## A table of maximum zone-centre phonon frequency without LO shift, minimum optical phonon frequency and volume per atom for crystals of space group P6_3/mmc

This table covers 12 crystals of space group P6_3/mmc. The maximum zone-centre phonon frequency without LO shift, minimum optical phonon frequency and volume per atom shown for each were computed with MACE-MPA-0, and the runs were done in MACE 0.3.16.

```
crystal    max. phonon at Γ, no LO shift (cm⁻¹)  min. optical phonon at Γ (cm⁻¹)  volume per atom (Å³)
Na2InSn                                   156.6                              -40                29.464
NbNi3                                     251.6                              112                12.440
SrInSn                                    153.1                               32                31.289
TiAg3                                     187.9                               62                17.525
CoCuPt                                    225.8                              -54                13.273
Zn4AlGaO7                                 611.7                               27                11.406
Ru                                        207.4                              104                13.951
Nb2AsC                                    506.2                               83                14.614
GaInO3                                    614.5                               81                12.009
LiH                                       930.3                              307                 9.560
Ta3C2                                     606.4                              -65                13.231
ZnSiPb                                    150.6                              -59                22.251
```

- The volume per atom is largest for SrInSn, with 31.289 Å³, and smallest for LiH, with 9.560 Å³.
- As a rule, the maximum zone-centre phonon frequency without LO shift is lower where the volume per atom is larger, with some exceptions.
- Compare Nb2AsC and CoCuPt. The volume per atom is larger for Nb2AsC (14.614 Å³ against 13.273 Å³), but the maximum zone-centre phonon frequency without LO shift of Nb2AsC is higher (506.2 cm⁻¹ against 225.8 cm⁻¹), contrary to the trend.
- Crystals that contain indium, 3 in this table, average 24.254 Å³ in volume per atom, while the others average 14.250 Å³.

Negative values in the frequency table below are how imaginary phonon frequencies are listed. Where one appears, the structure is not stable as given.